# Table of crystals with the wurtzite structure: band gaps

Below, the band gaps of 12 crystals with the wurtzite structure are shown. These values were obtained from SCAN calculations in VASP. For the structures, an earlier relaxation with PBE was used. The mean atomic mass is fixed by the formula. It is not obtained from the calculations.

```
crystal  mean atomic mass (u)  band gap (eV)
BN                         12          5.721
AlN                        20          4.676
SiC                        20          2.676
GaN                        42          2.002
CdS                        72          1.497
ZnO                        41          1.081
InP                        73          0.856
SiGe                       50          0.686
SiSn                       73          0.294
AgTe                      118          0.000
InSb                      118          0.000
InN                        64          0.000
```

For BN 5.721 eV, AlN 4.676 eV, GaN 2.002 eV, InN 0.000 eV, a single element moves down its group. Each step lowers the band gap. Crystals with a higher mean atomic mass mostly have a smaller band gap. This is a tendency, not a strict rule. InP is an exception. Its mean atomic mass is higher than that of InN (73 u against 64 u). Yet its band gap, 0.856 eV, is larger than that of InN, 0.000 eV.